The entries of the following table give the maximum gap near the Fermi level and defect formation energy of 13 hydrogen interstitials, as computed with r2SCAN in VASP 6.6.1.

\begin{tabular}{lrrrr}
\hline
crystal & crystal structure & defect & max. gap near the Fermi level (eV) & defect formation energy (eV) \\
\hline
VSO5 & P4/n & H interstitial, cell of 29 atoms & 1.4 & -0.42 \\
HfSiC2 & R3m & H interstitial, cell of 29 atoms & 1.5 & 1.00 \\
Cs2MnTe2 & Ibam & H interstitial, cell of 31 atoms & 1.6 & 1.07 \\
Rb2MnS2 & Ibam & H interstitial, cell of 31 atoms & 1.5 & 1.11 \\
TiZn2O4 & P4\_322 & H interstitial, cell of 29 atoms & 2.4 & 1.32 \\
GeSnO4 & Cmmm & H interstitial, cell of 25 atoms & 1.9 & 1.35 \\
Ge4SnTe3Se2 & Cm & H interstitial, cell of 31 atoms & 0.4 & 1.51 \\
Si & P6\_3/mmc & H interstitial, cell of 37 atoms & 0.2 & 1.70 \\
MgZn2O3 & I-4m2 & H interstitial, cell of 31 atoms & 1.8 & 1.77 \\
SiGe2C3 & Cm & H interstitial, cell of 37 atoms & 0.5 & 2.07 \\
KCrO2 & C2/m & H interstitial, cell of 33 atoms & 1.4 & 2.25 \\
CaF2 & fluorite & H interstitial, cell of 25 atoms & 4.0 & 2.50 \\
C & diamond & H interstitial, cell of 55 atoms & 0.7 & 5.25 \\
\hline
\end{tabular}

No clear relation between the maximum gap near the Fermi level and the defect formation energy is apparent in this table. Taking the 3 crystals that contain silicon as one group, their mean maximum gap near the Fermi level comes to 0.7 eV, against 1.7 eV for all other crystals in the table. All defects considered here are neutral. Their energies are given for atoms exchanged with the pure elements.